Crystals of space group P-4m2 that contain selenium with their calculated density and volume per atom

Listed are 11 crystals of space group P-4m2 that contain selenium and their density and volume per atom. The calculations used PET-OMat-S+D3(BJ) and were carried out in UPET 0.3.1. The mean atomic mass is taken from the formula of each crystal. It is not a result of the calculations. Whether all of these crystals can be made is not answered by such calculations. Some exist only on paper.

```
crystal	density (g/cm³)	mean atomic mass (u)	volume per atom (Å³)
Mg2SeS	2.8	39.91	23.994
CsKMgSe2	3.5	70.85	33.489
CsNaMgSe2	3.6	67.63	31.615
CsRbMgSe2	3.8	80.12	34.626
Zn3CdSe4	5.4	78.05	24.074
ZnCdSe2	5.5	83.93	25.544
Zn2TeSe	5.5	84.33	25.388
Cd2TeSe	5.7	107.85	31.627
MgHgSe2	5.8	95.71	27.598
ZrHfSe4	6.9	97.60	23.518
Hg2SeS	7.7	128.05	27.692
```

Crystals with a higher mean atomic mass tend to have a higher density as well. Not every crystal fits. CsKMgSe2 has the higher mean atomic mass (70.85 u, against 67.63 u for CsNaMgSe2) but the lower density (3.5 g/cm³, against 3.6 g/cm³). To get the density, divide the mean atomic mass by the volume per atom. If these are in u and Å³, a factor of 1.6605 converts the result to g/cm³. The density is highest for Hg2SeS, at 7.7 g/cm³, and lowest for Mg2SeS, at 2.8 g/cm³.